Listed below are 10 films with (10-10) faces that contain palladium together with their work function and mean nearest-neighbour distance. All values were calculated with PBEsol using the unnamed plane-wave code.

```
crystal              crystal structure                     film  work function (eV)  mean nearest-neighbour distance (Å)
Fe3Co3NiPd2(10-10)                P31m                    7.7 Å                 4.5                                2.398
Pd3PtTe2S2(10-10)                    –    7 Å, S at the surface                 5.5                                2.604
Mn5Ni2Pd3Ge5(10-10)                  –  10 Å, Ni at the surface                 4.6                                2.462
Pd3PtTe4(10-10)                  P-3m1                    7.2 Å                 4.7                                2.708
PdPt2Sn6(10-10)                  P-3m1                   11.8 Å                 4.4                                2.719
PdRh(10-10)                          –   9 Å, Rh at the surface                 5.4                                2.642
MnPdGe(10-10)                    P-62m                   10.1 Å                 4.5                                2.536
Hf2Mn5Pd3Ge5(10-10)                  –  10 Å, Hf at the surface                 3.8                                2.576
Y3Ga3Pd2Pt4(10-10)                   –  11 Å, Pd at the surface                 3.6                                2.638
TiPdGe(10-10)                    P-62m                   13.2 Å                 4.4                                2.534
```

No clear relation between mean nearest-neighbour distance and work function is seen in this table. Among the listed crystals, the work function is largest for Pd3PtTe2S2(10-10), at 5.5 eV, and smallest for Y3Ga3Pd2Pt4(10-10), at 3.6 eV. The mean nearest-neighbour distance of PdRh(10-10), 2.642 Å, is close to that of Y3Ga3Pd2Pt4(10-10), 2.638 Å. The work function, however, is 5.4 eV for PdRh(10-10) and 3.6 eV for Y3Ga3Pd2Pt4(10-10).